Each row of the table is one of 12 point defects in crystals that contain manganese. The columns hold density of states near the Fermi level and maximum atomic spin moment. These were obtained from calculations with LDA in SIESTA. The structures used here come from a prior relaxation with PBE.

| crystal | crystal structure | defect | DOS within 0.4 eV of the Fermi level (states/eV per atom) | max. spin moment of an atom (μB) |
|---|---|---|---|---|
| MnB2 | P6/mmm | B interstitial, cell of 25 atoms | 0.4 | 2.156 |
| MnFeNi2 | P4/mmm | 25% Cu | 1.1 | 3.103 |
| Mn2ZnSe4 | spinel | Mn-on-Zn antisite, cell of 28 atoms | 0.6 | 4.188 |
| SrMn2As2 | P-3m1 | As-on-Mn antisite, −1.6% biaxial strain in the (0001) plane, cell of 30 atoms | 0.4 | 3.705 |
| Mn2AlInGe2 | P4mm | 12.5% Si | 0.6 | 2.202 |
| Mn3P2 | C2/m | Mn vacancy (11-fold site), cell of 29 atoms | 1.0 | 2.408 |
| VMnB4 | Pmmm | Mn vacancy, cell of 23 atoms | 0.4 | 1.861 |
| MnFe2Ni7Pd2 | Pm | 7.14% Al | 0.9 | 3.362 |
| MnGa4 | Im-3m | Ga interstitial, cell of 31 atoms | 0.5 | 1.410 |
| MnZn | CsCl type | Cd-doped, cell of 32 atoms | 0.7 | 3.416 |
| MnO | rock salt | Au-doped, cell of 32 atoms | 0.4 | 4.442 |
| Mn2HgSn | Pmmm | Zn-doped, cell of 32 atoms | 0.7 | 3.534 |

In this table, the density of states near the Fermi level and the maximum atomic spin moment show no clear relation. The maximum atomic spin moment ranges from 1.410 μB for the Ga interstitial in MnGa4 to 4.442 μB for Au-doped MnO.